**Density of states near the Fermi level and work function for a set of films with (010) faces**

The table lists the density of states near the Fermi level and work function of 18 films with (010) faces, calculated with WC in SIESTA. The calculations used structures relaxed at the PBEsol level.

| crystal | crystal structure | film | DOS within 0.2 eV of the Fermi level (states/eV per atom) | work function (eV) |
|---|---|---|---|---|
| TiRuO4(010) | – | 13 Å, O at the surface | 0.541 | 5.56 |
| Ti2Ru2SO7(010) | – | 13 Å, S at the surface | 0.574 | 5.04 |
| AgAuPt2(010) | C2/m | 5.6 Å | 0.827 | 4.88 |
| NiPdSi2(010) | Pmn2_1 | 5.4 Å | 0.727 | 4.87 |
| AgAu2(010) | Immm | 10.2 Å | 0.255 | 4.85 |
| Ni3Cu4Ag2(010) | – | 11 Å, Ag at the surface | 0.744 | 4.69 |
| CuAuSb(010) | Pmm2 | 10.5 Å | 0.361 | 4.55 |
| Al2Ni3Cu4(010) | – | 11 Å, Al at the surface | 0.550 | 4.51 |
| Fe2Ni3Cu4(010) | – | 11 Å, Fe at the surface | 0.816 | 4.43 |
| TiAl5AgW2(010) | Fmm2 | 13.5 Å | 0.699 | 4.32 |
| Nb2AsP(010) | Imm2 | 5.1 Å | 0.915 | 4.22 |
| AlSb(010) | Cm | 9.6 Å | 0.229 | 4.18 |
| TaNbVWO8(010) | Imm2 | 10.2 Å | 0.524 | 4.12 |
| Al3Ni(010) | C2/m | 8.3 Å | 0.414 | 4.11 |
| InSn(010) | C2/m | 8.5 Å | 0.604 | 3.85 |
| SrCaNi4As4(010) | C2/m | 4.1 Å | 0.560 | 3.73 |
| Hf2Ta3C5(010) | Immm | 9.0 Å | 0.213 | 3.43 |
| TaVH(010) | Cm | 6.4 Å | 0.909 | 3.27 |

Work function varies independently of density of states near the Fermi level across the listed crystals, as far as the table shows. Density of states near the Fermi level is almost the same for Nb2AsP(010) and TaVH(010) (0.915 states/eV per atom, 0.909 states/eV per atom), whereas their work function values are 4.22 eV and 3.27 eV. The density of states near the Fermi level ranges from 0.213 states/eV per atom for Hf2Ta3C5(010) to 0.915 states/eV per atom for Nb2AsP(010).